### Density and volume per atom for a set of crystals of space group P4/mmm

We calculated the density and volume per atom of 12 crystals of space group P4/mmm with vdW-DF-cx, using SIESTA. The results are given in the table. The mean atomic mass is not a calculated result. It follows from the formula.

\begin{tabular}{lrrr}
\hline
crystal & density (g/cm³) & volume per atom (Å³) & mean atomic mass (u) \\
\hline
Mg3ZnO4 & 4.326 & 9.706 & 25.29 \\
V2MnCo & 7.700 & 11.632 & 53.94 \\
Ba2TiNbO6 & 6.419 & 13.230 & 51.14 \\
Ba2TiTaO6 & 7.523 & 13.232 & 59.95 \\
Ca2TaTlO6 & 6.569 & 14.194 & 56.15 \\
NiPtMo6 & 11.728 & 14.680 & 103.68 \\
TiAl & 3.868 & 16.067 & 37.42 \\
TlPt5Pb & 17.770 & 18.515 & 198.14 \\
In2SbAs & 6.833 & 25.901 & 106.58 \\
K2PtCl4 & 3.598 & 27.370 & 59.30 \\
AgBiTe2 & 8.146 & 29.151 & 143.01 \\
SnPbTeSe & 7.126 & 31.019 & 133.12 \\
\hline
\end{tabular}

The highest density in the table is that of TlPt5Pb, 17.770 g/cm³. The lowest is that of K2PtCl4, 3.598 g/cm³. The density tends to be higher in crystals whose mean atomic mass is higher.

For In2SbAs and V2MnCo the order is not as expected. In2SbAs has a higher mean atomic mass (106.58 u against 53.94 u) and a lower density (6.833 g/cm³ against 7.700 g/cm³). In2SbAs is less dense than V2MnCo despite its heavier atoms, because each atom takes up more room, at 25.901 Å³ against 11.632 Å³. Crystals that contain platinum (3 of them) have a mean density of 11.032 g/cm³, compared with 6.501 g/cm³ for the others.

These calculations do not show whether all of these crystals can be made. Some exist only on paper.